Crystals that contain silver: volume per atom, density and product of resistivity and mean free path

The workflow computed volume per atom, density and product of resistivity and mean free path for 7 crystals that contain silver. It used r2SCAN+rVV10 as the method and the unnamed code as the program. The results are collected in the following table. The column for mean atomic mass does not come from the calculations. It is derived from the formula of each crystal.

<table>
<tr><th>crystal</th><th>structure</th><th>mean atomic mass (u)</th><th>volume per atom (Å³)</th><th>density (g/cm³)</th><th>resistivity × mean free path (×10⁻¹⁶ Ω m²)</th></tr>
<tr><td>Al3Ni2Ag</td><td>P4/mmm</td><td>51.03</td><td>13.1</td><td>6.477</td><td>9.1</td></tr>
<tr><td>Al3Co2Ag</td><td>P4/mmm</td><td>51.11</td><td>12.8</td><td>6.627</td><td>13.5</td></tr>
<tr><td>Al3Cu2Ag</td><td>P4/mmm</td><td>52.65</td><td>14.1</td><td>6.209</td><td>9.3</td></tr>
<tr><td>AgPd</td><td>P4/mmm</td><td>107.15</td><td>15.7</td><td>11.318</td><td>9.5</td></tr>
<tr><td>AgPd</td><td>P4/nmm</td><td>107.15</td><td>15.7</td><td>11.321</td><td>9.4</td></tr>
<tr><td>InAg3</td><td>I4/mmm</td><td>109.61</td><td>18.0</td><td>10.127</td><td>9.0</td></tr>
<tr><td>AgSn2</td><td>R-3m</td><td>115.10</td><td>24.9</td><td>7.663</td><td>9.5</td></tr>
</table>

In this table, a higher mean atomic mass tends to go with a larger volume per atom. The tendency has exceptions. The tendency does not hold for every pair. For Al3Co2Ag, the mean atomic mass is higher than for Al3Ni2Ag (51.11 u and 51.03 u), but the volume per atom is smaller (12.8 Å³ and 13.1 Å³). The volume per atom ranges from 12.8 Å³ for Al3Co2Ag to 24.9 Å³ for AgSn2. Of the crystals in the table, 3 contain aluminium. Their mean volume per atom is 13.3 Å³. For the rest the mean is 18.6 Å³.